The band gaps listed here for 9 crystals that contain antimony are calculated values (MS2, GPAW). The calculations use structures relaxed previously with PBE. The mean atomic mass is taken from the formula, not computed.

```
crystal            mean atomic mass (u)  band gap (eV)
Ga4SbAs2P (Amm2)                     73          0.000
LiAg2SbI6 (P4/m)                    111          0.201
Ga4SbAs2P (Pm)                       73          0.355
Na2SbH2I (Pm)                        49          0.804
Al2GaSb2As (P3m1)                    74          0.549
TaSbS8 (P422)                        56          0.394
In4Sb2AsP (Pm)                      101          0.000
GaIn2Sb2As (P3m1)                   103          0.000
PbSb2O6 (P-31m)                      61          2.120
```

If the table is split, the 5 crystals that contain arsenic come to a mean band gap of 0.181 eV, the rest to 0.880 eV. In this table, a higher mean atomic mass usually comes with a smaller band gap. An exception: LiAg2SbI6 has a higher mean atomic mass than Ga4SbAs2P (Amm2) (111 u against 73 u), yet its band gap is larger (0.201 eV against 0.000 eV).